Calculated elastic constant C11, maximum zone-centre phonon frequency without LO shift and elastic constant C12 for crystals of two elements

We calculated elastic constant C11, maximum zone-centre phonon frequency without LO shift and elastic constant C12 for 9 crystals of two elements. The method was revTPSS and the program was VASP 6.6.1. The results are collected in the table below.

| crystal | C11 (GPa) | max. phonon at Γ, no LO shift (cm⁻¹) | C12 (GPa) |
|---|---|---|---|
| HfN (rock salt) | 642.31 | 514 | 106 |
| ZrN (rock salt) | 575.19 | 502 | 103 |
| ScN (rock salt) | 426.43 | 327 | 98 |
| BeNi (CsCl type) | 275.36 | 517 | 158 |
| YAs (rock salt) | 195.75 | 186 | 21 |
| YSb (rock salt) | 158.98 | 168 | 14 |
| PbS (rock salt) | 147.07 | 77 | 15 |
| PtGe (zinc blende) | 109.63 | 234 | 117 |
| InAs (zinc blende) | 74.89 | 205 | 43 |

Most crystals with a higher elastic constant C12 also have a higher maximum zone-centre phonon frequency without LO shift. This is a tendency, not a strict rule. Not every pair fits. Compare PtGe (elastic constant C12 117 GPa, maximum zone-centre phonon frequency without LO shift 234 cm⁻¹) with ZrN (elastic constant C12 103 GPa, maximum zone-centre phonon frequency without LO shift 502 cm⁻¹). The elastic constant C12 is higher for PtGe, and yet the maximum zone-centre phonon frequency without LO shift is lower.

The 3 crystals that contain nitrogen have a mean maximum zone-centre phonon frequency without LO shift of 448 cm⁻¹. For the rest, the mean is 231 cm⁻¹. The maximum zone-centre phonon frequency without LO shift is highest for BeNi (517 cm⁻¹) and lowest for PbS (77 cm⁻¹).